The table summarizes r2SCAN results from the unnamed code for the mean nearest-neighbour distance, surface energy and density of states near the Fermi level of 11 films that contain silver.

```
crystal	crystal structure	film	mean nearest-neighbour distance (Å)	surface energy (J/m²)	DOS within 0.2 eV of the Fermi level (states/eV per atom)
Ag2GeO3(100)	Pmmn	4.6 Å	1.8706	0.867	0.22
AgAu3(100)	I4/mmm	6.1 Å	2.8567	1.069	0.24
CrAg2O2(10-10)	P-3m1	5.0 Å	2.0193	1.204	0.30
ZnCuAgPt(110)	Pmm2	6.7 Å	2.6086	1.182	0.39
AgPtBi2(10-10)	P-3m1	7.7 Å	2.7893	0.585	0.40
In2Ag(101)	I4/mcm	6.7 Å	2.8399	0.554	0.46
TiAlAg2(110)	P4/mmm	8.4 Å	2.7292	1.309	0.61
Sc2Nb2AgAu(010)	Cm	7.6 Å	2.7350	1.641	0.76
YMgAg(10-10)	P-62m	19.6 Å	2.9134	1.240	0.88
ThAg2(11-20)	P6/mmm	4.8 Å	3.0780	1.259	1.06
AlCoAg(100)	I4mm	4.3 Å	2.4481	1.944	1.13
```

- Of all entries, AlCoAg(100) shows the highest surface energy, 1.944 J/m², and In2Ag(101) the lowest, 0.554 J/m².
- Broadly, crystals with a higher surface energy also tend to have a higher density of states near the Fermi level.
- AgAu3(100) does not fit this tendency: its surface energy is higher than that of In2Ag(101) (1.069 J/m² against 0.554 J/m²), yet its density of states near the Fermi level is lower (0.24 states/eV per atom against 0.46 states/eV per atom).